# Density, volume per atom and formation energy across a set of crystals that contain gallium

These 18 crystals that contain gallium are listed with their density, volume per atom and formation energy, which we calculated with PBE+D3(BJ) in GPAW 26.7.0. The mean atomic mass column comes from the formula alone, not from the calculations.

| crystal | density (g/cm³) | mean atomic mass (u) | volume per atom (Å³) | formation energy (eV/atom) |
|---|---|---|---|---|
| Ga4Te3Se3 (Cm) | 6.1 | 89.86 | 24.41 | -0.265 |
| GaTlSeS (R3m) | 6.3 | 96.28 | 25.47 | -0.370 |
| Ga3As2P (P3m1) | 4.8 | 65.00 | 22.30 | -0.324 |
| TaGaSe2S2 (Pm) | 6.0 | 78.79 | 21.92 | -0.706 |
| Ga2In2SeS3 (P3m1) | 4.6 | 68.03 | 24.58 | -0.597 |
| GaCuTeSe (P-3m1) | 5.7 | 84.96 | 24.69 | -0.046 |
| Ga3SbP2 (P3m1) | 4.7 | 65.48 | 23.22 | -0.232 |
| GaInP2 (P3m1) | 4.5 | 61.62 | 22.99 | -0.265 |
| GaCuSb2Te5 (P3m1) | 7.0 | 112.75 | 26.76 | -0.111 |
| GaInTeSe2 (R3m) | 6.4 | 94.02 | 24.46 | -0.355 |
| AlGaCO (P3m1) | 4.3 | 31.18 | 11.99 | -0.797 |
| GaInBiF (P6_3mc) | 6.1 | 103.13 | 27.86 | -0.546 |
| GaCuCl4 (Cmmm) | 3.6 | 45.84 | 20.87 | -0.892 |
| Ga4Se3S3 (P2/m) | 5.0 | 61.20 | 20.47 | -0.559 |
| GaSbBr (P-3m1) | 5.7 | 90.46 | 26.36 | -0.187 |
| Zn2Ga2Se5 (P-3m1) | 6.1 | 73.90 | 19.97 | -0.449 |
| Ba2GaAuH8 (P4mm) | 5.8 | 45.78 | 13.15 | -0.140 |
| GaGeSnSb3Te8 (Pm) | 6.8 | 117.65 | 28.73 | -0.078 |

The largest volume per atom belongs to GaGeSnSb3Te8, at 28.73 Å³, and the smallest volume per atom to AlGaCO, at 11.99 Å³. Crystals with a higher mean atomic mass tend to have a larger volume per atom as well, though not in every case.

Zn2Ga2Se5 breaks this: its mean atomic mass is higher than that of GaInP2, 73.90 u against 61.62 u, yet its volume per atom is smaller, 19.97 Å³ against 22.99 Å³. GaCuCl4 and Ba2GaAuH8 have nearly the same mean atomic mass, 45.84 u and 45.78 u, but clearly different volumes per atom, 20.87 Å³ and 13.15 Å³.